Crystals of the ReO3 type: density and lattice parameter a

Below are the density and lattice parameter a of 7 crystals of the ReO3 type. None of these values is measured: each was calculated with SevenNet-l3i5, using SevenNet.

```
crystal	density (g/cm³)	a (Å)
WO3	6.68	3.8623
Cu3N	6.13	3.8126
WSe3	5.71	4.9645
Cu3As	4.74	4.5313
Cu3P	4.45	4.3562
InH3	3.50	3.8233
TiF3	2.83	3.9490
```

The lattice parameter a and the density do not appear to be related in any clear way for these crystals. At the top of the range for density is WO3, with 6.68 g/cm³. At the bottom is TiF3, with 2.83 g/cm³.